### Table of maximum atomic spin moment and density of states near the Fermi level for crystals of space group P4/mmm

Each row of the table is one of 12 crystals of space group P4/mmm. The columns hold maximum atomic spin moment and density of states near the Fermi level. These were obtained from calculations with WC in GPAW. The crystal structures were relaxed beforehand with PBE.

```
crystal    max. spin moment of an atom (μB)  DOS within 0.2 eV of the Fermi level (states/eV per atom)
MnFe2Pt3                              3.534                                                       0.72
FeNi                                  2.615                                                       0.65
KLaRu2Se6                             0.549                                                       1.12
Sr2HfRuO6                             1.285                                                       0.28
Al2CoRh                               0.281                                                       0.35
Mn2FeNi                               3.369                                                       0.99
CaMgV2P4                              1.066                                                       0.78
MnNi2Mo                               3.045                                                       0.89
Mn2CoNi                               3.157                                                       0.82
MnCu3                                 3.289                                                       0.55
CoPt                                  1.891                                                       1.15
TaFePb2O6                             3.410                                                       0.27
```

Of all crystals in the table, MnFe2Pt3 has the largest maximum atomic spin moment, with 3.534 μB. Al2CoRh has the smallest, with 0.281 μB. Knowing the maximum atomic spin moment of a crystal in this table says little about its density of states near the Fermi level. The 5 crystals that contain manganese have a mean maximum atomic spin moment of 3.279 μB. The other crystals have a mean maximum atomic spin moment of 1.585 μB.